All values in the table are calculated. They cover the band gap and lattice parameter a of 8 crystals of space group I4_1md that contain silicon and come from PBEsol runs in VASP 6.6.1.

```
crystal,band gap (eV),a (Å)
SiCO4,4.9,5.502
HfSiO4,3.3,6.381
SnSiO4,2.4,6.381
TiSiO4,1.5,6.179
WSiO4,0.3,6.125
LaAlSi,0.0,4.270
TiMoSi,0.0,4.917
LaNiSi,0.0,4.141
```

The band gap generally follows the lattice parameter a: where one is larger, the other is usually larger. Compare SnSiO4 and SiCO4: 6.381 Å against 5.502 Å for the lattice parameter a, but 2.4 eV against 4.9 eV for the band gap, so the band gap of SnSiO4 is smaller despite its larger lattice parameter a.